How crystals of space group I4/mmm compare in density and mean nearest-neighbour distance

What follows are the calculated density and mean nearest-neighbour distance of 9 crystals of space group I4/mmm. The method was PBE, and the program was GPAW.

```
crystal   density (g/cm³)  mean nearest-neighbour distance (Å)
SrFe2P2              5.19                                2.411
Be12Fe               2.58                                2.133
Sc2AlIn5             6.49                                3.149
Pb4SeS3              7.51                                3.000
YAl8Cu4              4.62                                2.643
Pt                  20.52                                2.740
TlCu2Te2             7.67                                2.832
CaC2                 2.19                                1.697
Pd                  11.43                                2.728
```

- Of all the crystals here, Pt has the highest density, at 20.52 g/cm³. CaC2 has the lowest, at 2.19 g/cm³.
- As a rule, the density is higher where the mean nearest-neighbour distance is larger.
- Sc2AlIn5 and Pt go against this tendency. Sc2AlIn5 has the larger mean nearest-neighbour distance, 3.149 Å against 2.740 Å. Yet its density is lower, 6.49 g/cm³ against 20.52 g/cm³.
- A similar mean nearest-neighbour distance does not guarantee a similar density. Pt and Pd show this, with mean nearest-neighbour distance values of 2.740 Å and 2.728 Å but density values of 20.52 g/cm³ and 11.43 g/cm³.